Table of volume per atom and density for crystals of space group P6/mmm

Using VASP 6.6.1, the volume per atom and density of the 13 crystals of space group P6/mmm collected in this table were computed with r2SCAN. The column of mean atomic masses is derived from the formulas rather than computed.

```
crystal,volume per atom (Å³),mean atomic mass (u),density (g/cm³)
LiZnC12,11.95,15.46,2.15
CaSi2,20.34,32.08,2.62
MoO3,14.92,35.99,4.00
CaZn3Cu2,16.18,60.55,6.21
ZrFe6Ge6,13.94,66.31,7.90
YCo6Ge6,13.23,67.56,8.48
YCu5,14.59,67.77,7.71
YRu3B2,13.10,68.96,8.74
ZnSb,23.48,93.57,6.62
LaGe2,24.15,94.72,6.51
KIn9Co2,23.45,99.20,7.02
In2Tl,28.07,144.67,8.56
CaHg2,25.55,147.09,9.56
```

There is a general tendency for the volume per atom to be larger where the mean atomic mass is higher. An exception is YRu3B2: its mean atomic mass (68.96 u) is higher than that of CaSi2 (32.08 u), yet its volume per atom, 13.10 Å³, is smaller than that of CaSi2 (20.34 Å³). Likewise, YCo6Ge6 shows the higher mean atomic mass when compared with MoO3 (67.56 u and 35.99 u, respectively), but its volume per atom is smaller (13.23 Å³ against 14.92 Å³). Averaged over the 3 entries that contain yttrium, the volume per atom is 13.64 Å³, whereas the remaining crystals average 20.20 Å³.